Below are calculated distance to the site's neighbours and change in volume per atom for 14 point defects in crystals that contain molybdenum. The method throughout is PBE, and the code is VASP 6.6.1.

```
crystal,crystal structure,defect,mean distance to neighbours (Å),change in volume (%)
TaMo,Cmmm,25% Fe,2.773,-3.0
ReMoTe2S2,Imm2,"Se-doped, cell of 24 atoms",2.728,-1.5
MoB2,P6_3/mmc,12.5% C,1.708,-1.0
Ta3Mo3Si2C4,P-3m1,11.1% V,2.053,-0.6
GaMo3,Pm-3n,25% Zn,2.770,-0.1
Ti3Mo5N8,Pmm2,6.25% H,2.217,0.0
Co6WMo,P-6m2,8.33% Ni,2.538,0.2
TaCo6Mo,P4/mmm,"Nb-doped, cell of 32 atoms",2.562,0.3
Mo5Si3,P6_3/mcm,"Nb-doped, cell of 32 atoms",2.960,0.5
Ti2Mo2SiC3,P6_3/mmc,8.33% Hf,2.245,0.7
Li2HfMoO6,R3,"Nb-doped, cell of 40 atoms",2.000,0.8
Mo3B,Cmcm,"O-doped, cell of 24 atoms",2.503,0.9
WMoC2,Pmm2,25% B,2.227,2.2
TaMoN,P4/nmm,"P-doped, cell of 24 atoms",2.387,4.0
```

Plotting the distance to the site's neighbours against the change in volume per atom for this set gives no clear pattern. The largest distance to the site's neighbours belongs to Nb-doped Mo5Si3, with 2.960 Å, and the smallest distance to the site's neighbours to MoB2 with 12.5% C, with 1.708 Å.